Using VASP at the r2SCAN+D3(BJ) level, we obtain the defect formation energy and density of states near the Fermi level for 9 point defects in crystals that contain platinum. The table below summarizes them.

| crystal | crystal structure | defect | defect formation energy (eV) | DOS within 0.4 eV of the Fermi level (states/eV per atom) |
|---|---|---|---|---|
| Zr3PtTe4S4 | Pm | Pt-on-Zr antisite (site 1 of 3), cell of 24 atoms | 3.7 | 0.175 |
| ZrPtSe2S2 | P3m1 | Se-on-Pt antisite, cell of 24 atoms | 2.2 | 0.126 |
| Pt3TeSe4S | Cm | Te-on-Se antisite (site 4 of 4), cell of 27 atoms | 0.3 | 0.211 |
| TiNb2PtS8 | P3m1 | S interstitial, cell of 37 atoms | 1.6 | 0.358 |
| Pt3TeSe5 | P3m1 | Pt vacancy (site 2 of 3), cell of 35 atoms | 2.8 | 0.311 |
| Pt3Se4S2 | P3m1 | Pt vacancy (site 3 of 3), cell of 35 atoms | 4.1 | 0.332 |
| Pt5Te2Se8 | P3m1 | Pt vacancy (site 1 of 5), cell of 44 atoms | 3.0 | 0.301 |
| PtPBr | P3m1 | P vacancy, cell of 26 atoms | 2.4 | 0.335 |
| PtTe2 | CdI2 type | O interstitial, cell of 28 atoms | -0.2 | 0.310 |

For the density of states near the Fermi level, the S interstitial in TiNb2PtS8 marks the upper end of the table at 0.358 states/eV per atom, and the Se-on-Pt antisite in ZrPtSe2S2 marks the lower end at 0.126 states/eV per atom. The defect formation energy does not follow the density of states near the Fermi level in any evident way here. The defects are neutral, and their energies refer to atoms exchanged with the pure elements.